## A table of surface energy, band gap, mean nearest-neighbour distance and electron affinity for films with (001) faces that contain fluorine

We report the surface energy, band gap, mean nearest-neighbour distance and electron affinity of 10 films with (001) faces that contain fluorine, calculated at the r2SCAN level with VASP.

| crystal | crystal structure | film | surface energy (J/m²) | band gap (eV) | mean nearest-neighbour distance (Å) | electron affinity (eV) |
|---|---|---|---|---|---|---|
| NaBiF6(001) | Fm-3m | 13.0 Å | 0.113 | 3.64 | 2.0338 | 6.80 |
| PdF2(001) | rutile | 3.5 Å | 0.629 | 0.23 | 1.9263 | 5.46 |
| NaMoF6(001) | Fm-3m | 4.2 Å | 0.060 | 0.69 | 1.9277 | 5.33 |
| ZnF2(001) | rutile | 7.8 Å | 0.882 | 4.18 | 1.9396 | 3.52 |
| CaZnF4(001) | I4_1/a | 11.0 Å | 0.613 | 5.76 | 1.9820 | 2.88 |
| PbF2(001) | Pnma | 11.5 Å | 0.256 | 4.89 | 2.3815 | 1.71 |
| NaMgF3(001) | Pnma | 5.3 Å | 0.758 | 6.55 | 1.9851 | 1.63 |
| MgF2(001) | rutile | 6.0 Å | 1.111 | 7.18 | 1.8909 | 1.51 |
| NaBF4(001) | Cmcm | 13.7 Å | 0.192 | 8.90 | 1.5483 | 0.87 |
| NaF(001) | rock salt | 11.4 Å | 0.373 | 6.66 | 2.2828 | 0.53 |

Among all entries, NaBF4(001) has the largest band gap at 8.90 eV, while PdF2(001) has the smallest at 0.23 eV. Crystals with a larger electron affinity tend to have a smaller band gap. An exception is NaBiF6(001), whose electron affinity of 6.80 eV exceeds that of PdF2(001) (5.46 eV), yet whose band gap (3.64 eV) is larger than that of PdF2(001) (0.23 eV).